For 17 crystals that contain gallium, the elastic constant C44 and longitudinal speed of sound were computed with SevenNet-0+D3(BJ) in SevenNet 0.13.0. The table shows them.

```
crystal       structure  C44 (GPa)  longitudinal speed of sound (km/s)
Ga4BiSb3          P-4m2       17.9                                3.34
AlGaIn2Se6        P-6m2       19.2                                3.62
AlGa2InSbAs3        R3m       14.6                                3.92
AlGa3Sb2As2        P3m1       15.6                                3.96
ZnGa2SiAs4        I-42m       28.2                                4.34
AlGaIn2S6         P-6m2       32.0                                4.96
ScGaCu2O4         P-3m1       12.8                                5.91
GaInN2             P3m1       54.9                                6.03
Ga2CdO4          spinel       78.2                                6.04
LaYAlGaO6            R3       44.5                                6.34
YGa2InO6          P-3m1       85.3                                6.45
AlGaIn2O6            R3       66.0                                6.60
AlGaCu2O4         P-3m1       21.6                                6.62
AlGa3In2N6         P3m1       63.4                                6.66
GaN            wurtzite       76.2                                7.09
AlGa4N5             R3m       77.8                                7.53
GaAlN2             P3m1       92.4                                8.33
```

As a tendency, a higher longitudinal speed of sound goes with a higher elastic constant C44. Compare ScGaCu2O4 with AlGaIn2Se6: longitudinal speed of sound 5.91 km/s against 3.62 km/s, elastic constant C44 12.8 GPa against 19.2 GPa. The longitudinal speed of sound of ScGaCu2O4 is higher, and still its elastic constant C44 is lower.